Crystals that contain cadmium compared by volume per atom, density and formation energy

PET-OMat-S calculations in UPET gave the volume per atom, density and formation energy listed here for 7 crystals that contain cadmium.

| crystal | structure | volume per atom (Å³) | density (g/cm³) | formation energy (eV/atom) |
|---|---|---|---|---|
| ZnCdPt2 | P4/mmm | 16.1 | 14.668 | -0.4466 |
| ThCd2 | P6/mmm | 26.0 | 9.718 | -0.1787 |
| CdHg3As8 | C222 | 27.4 | 6.630 | 0.0396 |
| Cd2SeS | P4/nmm | 22.3 | 6.242 | -0.4882 |
| CdPbTeSe | Pmm2 | 38.5 | 5.679 | -0.3994 |
| CdAs2 | Pna2_1 | 28.7 | 5.064 | -0.0620 |
| CdSnTe2 | R3m | 41.3 | 4.893 | -0.2581 |

The highest density belongs to ZnCdPt2 (14.668 g/cm³), the lowest to CdSnTe2 (4.893 g/cm³). Crystals with a higher density mostly have a smaller volume per atom. ThCd2 goes against this: its density is higher than that of Cd2SeS (9.718 g/cm³ against 6.242 g/cm³), yet its volume per atom is larger (26.0 Å³ against 22.3 Å³).